Maximum shift of a host atom and outward shift of the neighbours of titanium vacancies

Calculation setup: SevenNet-l3i5, code SevenNet 0.13.0. The table gives maximum shift of a host atom and outward shift of the neighbours for 16 titanium vacancies.

| crystal | crystal structure | defect | max. shift of a host atom (Å) | mean outward shift of neighbours (Å) |
|---|---|---|---|---|
| TiSi5C6 | P3m1 | Ti vacancy, cell of 47 atoms | 1.098 | 0.5 |
| HfTi3O8 | P2/m | Ti vacancy (site 1 of 2), cell of 23 atoms | 0.890 | 0.3 |
| BaTiO3 | P4mm | Ti vacancy, −2.4% biaxial strain in the (001) plane, cell of 29 atoms | 0.654 | 0.2 |
| Ti3PtSi4 | Pm | Ti vacancy (site 1 of 3), cell of 31 atoms | 0.385 | -0.2 |
| Ti3PbO8 | Cmmm | Ti vacancy (site 1 of 2), cell of 23 atoms | 0.373 | 0.2 |
| TiCd2SnO6 | R3 | Ti vacancy, cell of 39 atoms | 0.325 | 0.3 |
| Ti3WO8 | Cmmm | Ti vacancy (site 1 of 2), cell of 23 atoms | 0.287 | 0.2 |
| LiTi2O4 | spinel | Ti vacancy, cell of 27 atoms | 0.279 | 0.2 |
| TiSi3O8 | P2/m | Ti vacancy, cell of 47 atoms | 0.262 | 0.1 |
| Ba3Ti2TaO9 | P4/mmm | Ti vacancy, cell of 29 atoms | 0.220 | 0.2 |
| TiO2 | P4_2/mnm | Ti vacancy, cell of 23 atoms | 0.199 | 0.1 |
| Zr3Ti2Si3 | P6_3/mcm | Ti vacancy, cell of 31 atoms | 0.127 | 0.0 |
| TiH2 | fluorite | Ti vacancy, cell of 47 atoms | 0.062 | 0.1 |
| TiAlCu | P3m1 | Ti vacancy, cell of 26 atoms | 0.030 | 0.0 |
| TiNi4Mo | F-43m | Ti vacancy, cell of 23 atoms | 0.025 | 0.0 |
| TiTaB4 | P6/mmm | Ti vacancy, cell of 23 atoms | 0.016 | 0.0 |

Maximum shift of a host atom ranges from 0.016 Å for the Ti vacancy in TiTaB4 to 1.098 Å for the Ti vacancy in TiSi5C6. Crystals with a larger outward shift of the neighbours tend to have a larger maximum shift of a host atom as well, though not without exceptions. The Ti vacancy in Ba3Ti2TaO9 goes against this: its outward shift of the neighbours is larger than that of the Ti vacancy in Ti3PtSi4 (0.2 Å against -0.2 Å), yet its maximum shift of a host atom is smaller (0.220 Å against 0.385 Å).